Calculations with MACE-MPA-0, carried out in MACE 0.3.16, provide the mean nearest-neighbour distances of the 13 crystals of three elements listed in the table below. Unlike the other columns, the mean atomic mass is not calculated but is determined by the formula alone.

\begin{tabular}{lrr}
\hline
crystal & mean atomic mass (u) & mean nearest-neighbour distance (Å) \\
\hline
CaMnO3 (Pnma) & 28.60 & 2.02 \\
SiSn3O8 (P3m1) & 42.68 & 1.80 \\
Mn3GaN (Pm-3m) & 49.71 & 2.06 \\
CdTeO4 (Pmn2\_1) & 50.67 & 1.92 \\
Si4Ge3Sn (P3m1) & 56.12 & 2.43 \\
AlIn3P4 (Cm) & 61.92 & 2.48 \\
Sr2Bi2O5 (P2\_1/c) & 74.80 & 2.21 \\
Hf2CrN3 (P-3m1) & 75.17 & 2.17 \\
HfTiSe4 (R-3m) & 90.37 & 2.65 \\
Zn3Ni3Pb2 (Pmm2) & 98.33 & 2.57 \\
IrRuSe4 (P2\_1/c) & 101.53 & 2.49 \\
Mn2Co3Pt3 (P-4m2) & 108.99 & 2.62 \\
SnPb3Se4 (Pm-3m) & 132.02 & 3.09 \\
\hline
\end{tabular}

Of the crystals in the table, SnPb3Se4 has the largest mean nearest-neighbour distance (3.09 Å) and SiSn3O8 the smallest (1.80 Å). The mean atomic mass and the mean nearest-neighbour distance tend to increase together: crystals with a higher mean atomic mass mostly show a larger mean nearest-neighbour distance. Compared with Si4Ge3Sn, Hf2CrN3 has the higher mean atomic mass (75.17 u against 56.12 u) and nevertheless the smaller mean nearest-neighbour distance (2.17 Å against 2.43 Å), contrary to the tendency.